The density and volume per atom given here for 14 crystals that contain oxygen were obtained by calculation, using PBE as implemented in VASP 6.6.1. The mean atomic mass needs no calculation. It is given by the formula of each crystal.

```
crystal                   density (g/cm³)  mean atomic mass (u)  volume per atom (Å³)
Hf3TiO3 (P4mm)                       11.2                    90                 13.34
Ta2SiO2 (P-3m1)                      11.0                    84                 12.78
LiTaO2 (R-3m)                         9.4                    55                  9.68
CeO2 (R3m)                            7.0                    57                 13.60
MgCd3O4 (Pmmm)                        6.9                    53                 12.77
KTaO3 (cubic perovskite)              6.8                    54                 13.07
CoO (R-3m)                            6.6                    37                  9.46
TaSiO4 (P-43m)                        6.4                    46                 11.83
SnO (Pmmn)                            5.9                    67                 18.94
In3O2 (Pm-3m)                         5.7                    75                 22.04
MgCd2SO2 (P-3m1)                      4.9                    52                 17.78
Ga2SnO3 (I4/mmm)                      4.9                    51                 17.45
NbNO3 (R-3c)                          4.8                    31                 10.64
MgO (C2/m)                            3.5                    20                  9.52
```

As a general tendency, the mean atomic mass is higher where the density is higher. MgCd3O4 and In3O2 go against this tendency. The density of MgCd3O4 (6.9 g/cm³) is higher than that of In3O2 (5.7 g/cm³), yet its mean atomic mass (53 u) is lower than the mean atomic mass of In3O2 (75 u). The greater room taken up by the atoms of In3O2 accounts for its lower density. At 22.04 Å³ per atom against 12.77 Å³ for MgCd3O4, this outweighs the effect of the heavier atoms in In3O2.